Computed effective hole mass, band gap and mean nearest-neighbour distance of crystals of four elements

All values in the table come from LDA calculations in CP2K, and they cover the effective hole mass, band gap and mean nearest-neighbour distance of 14 crystals of four elements.

| crystal | structure | hole mass (mₑ) | band gap (eV) | mean nearest-neighbour distance (Å) |
|---|---|---|---|---|
| ZrTiSn2O6 | Fm-3m | 0.3 | 1.663 | 2.118 |
| Sb2PI2Cl | Pmc2_1 | 1.0 | 0.362 | 2.788 |
| Sc3Ga2InN6 | P3m1 | 0.6 | 1.332 | 2.010 |
| Mg2SiGeN4 | P2_1 | 1.5 | 3.677 | 1.838 |
| Cd4Pb2Se3S3 | P3m1 | 1.1 | 0.840 | 2.594 |
| Zn3CdSeS3 | P3m1 | 0.3 | 1.242 | 2.341 |
| Sc2AlGaAs4 | Amm2 | 0.8 | 0.398 | 2.491 |
| ZnCd5SeS5 | P2 | 0.3 | 0.873 | 2.437 |
| Ga3InSe3S | P3m1 | 0.2 | 0.481 | 2.454 |
| NaY2FeO6 | R-3 | 0.8 | 0.760 | 1.931 |
| ScSb3Te5Se | Cm | 0.5 | 0.371 | 2.824 |
| Mg4Pb4SeS7 | Cm | 0.3 | 1.153 | 2.556 |
| GaInCdO4 | R3m | 0.9 | 0.639 | 2.027 |
| Al5GaAs3P3 | Pmm2 | 0.3 | 1.212 | 2.379 |

Looking at effective hole mass, Mg2SiGeN4 comes out highest at 1.5 mₑ and Ga3InSe3S lowest at 0.2 mₑ. Between the band gap and the effective hole mass there is no clear connection in these results.